Point defects in crystals that contain aluminium: distance to the site's neighbours, change in volume per atom and substitution energy

For 7 point defects in crystals that contain aluminium the table gives distance to the site's neighbours, change in volume per atom and substitution energy, each value calculated at the r2SCAN+rVV10 level with the unnamed plane-wave code.

| crystal | crystal structure | defect | mean distance to neighbours (Å) | change in volume (%) | substitution energy (eV) |
|---|---|---|---|---|---|
| Mg2AlIn | P2/m | Zn-doped, cell of 32 atoms | 3.0956 | -0.3 | -0.1 |
| AlGa5P3N3 | P3m1 | C-doped, cell of 48 atoms | 2.0172 | -0.3 | 1.3 |
| AlCo2Si2 | P-3m1 | Ge-doped, cell of 45 atoms | 2.5756 | 0.5 | 0.8 |
| Ti3AlC2 | P6_3/mmc | Hf-doped, cell of 48 atoms | 2.1697 | 0.9 | 0.3 |
| Al4C3 | R-3m | As-doped, cell of 63 atoms | 2.3167 | 2.6 | 3.1 |
| BaAl2O4 | P6_322 | S-doped, cell of 42 atoms | 2.2284 | 4.3 | 3.5 |
| Ti2AlN | P6_3/mmc | Se-doped, cell of 32 atoms | 2.3175 | 4.5 | 5.1 |

Se-doped Ti2AlN comes out with the highest substitution energy in the table, 5.1 eV, while Zn-doped Mg2AlIn has the lowest, -0.1 eV. The substitution energy and the change in volume per atom go the same way on the whole, in that the higher the one, the larger the other, as a rule rather than without fail. Compare C-doped AlGa5P3N3 with Hf-doped Ti3AlC2. The substitution energy is higher for C-doped AlGa5P3N3 (1.3 eV against 0.3 eV), but the change in volume per atom of C-doped AlGa5P3N3 is smaller (-0.3 % against 0.9 %).

All the defects are neutral, with energies taken for atoms exchanged with the pure elements.